# Table of calculated Poisson's ratio, estimated Vickers hardness and minimum direct gap: crystals of two elements

For 11 crystals of two elements, the Poisson's ratio, estimated Vickers hardness and minimum direct gap were calculated with LDA using CP2K 2026.2, and the results are given in the table.

| crystal | Poisson's ratio | estimated Vickers hardness (GPa) | minimum direct gap (eV) |
|---|---|---|---|
| SiGe9 (R3m) | 0.198 | 9 | 0.4 |
| SnC (zinc blende) | 0.208 | 16 | 2.3 |
| SiGe (wurtzite) | 0.209 | 9 | 0.6 |
| Si3Ge (Cmcm) | 0.215 | 10 | 0.6 |
| Si3Ge (P-4m2) | 0.216 | 10 | 0.6 |
| Si7Sn3 (R3m) | 0.228 | 8 | 0.3 |
| Si7Sn (P-43m) | 0.230 | 9 | 0.2 |
| SiSn (wurtzite) | 0.231 | 7 | 0.3 |
| Si5Sn (I-4m2) | 0.232 | 8 | 0.3 |
| AlP (zinc blende) | 0.265 | 7 | 3.2 |
| InP (wurtzite) | 0.296 | 5 | 0.6 |

Values of the Poisson's ratio range from 0.198 for SiGe9 to 0.296 for InP. An inverse relation between estimated Vickers hardness and Poisson's ratio is seen: the crystals with a higher estimated Vickers hardness mostly show a lower Poisson's ratio. Counter to the trend, Si3Ge (Cmcm) shows a Poisson's ratio of 0.215, which is higher than the 0.198 found for SiGe9, even though Si3Ge (Cmcm) has the higher estimated Vickers hardness (10 GPa against 9 GPa). In the comparison of Si3Ge (P-4m2) with SiGe, a similar deviation is observed. The higher estimated Vickers hardness is found for Si3Ge (P-4m2), with 10 GPa against 9 GPa, while the Poisson's ratio of Si3Ge (P-4m2), 0.216, is higher than the 0.209 calculated for SiGe. The 8 crystals that contain silicon have a mean Poisson's ratio of 0.220, compared with 0.256 for the remaining crystals.